Each row is one of 10 crystals of space group Fm-3m. The columns give elastic constant C12 and elastic constant C11. Every value was calculated with SevenNet-l3i5, using SevenNet 0.13.0. Whether each crystal can be made is not shown here. Some are purely hypothetical.

| crystal | C12 (GPa) | C11 (GPa) |
|---|---|---|
| Cr3Si | 201.53 | 257.19 |
| Ba2TiRuO6 | 104.65 | 267.26 |
| InRePb2O6 | 92.43 | 221.73 |
| Ba2ZrRuO6 | 91.93 | 283.83 |
| Rb2NaCrF6 | 22.66 | 67.98 |
| K2WCl6 | 9.92 | 13.70 |
| Rb2WCl6 | 9.44 | 13.60 |
| Cs2WCl6 | 8.22 | 12.55 |
| Tl3RuF6 | 8.02 | 68.96 |
| Cs3LuBr6 | 4.18 | 30.06 |

The elastic constant C12 spans from 4.18 GPa for Cs3LuBr6 to 201.53 GPa for Cr3Si. The trend is positive. A higher elastic constant C11 usually comes with a higher elastic constant C12. Tl3RuF6 and K2WCl6 form an exception. Tl3RuF6 has a higher elastic constant C11 (68.96 GPa against 13.70 GPa). Its elastic constant C12 is lower all the same (8.02 GPa against 9.92 GPa).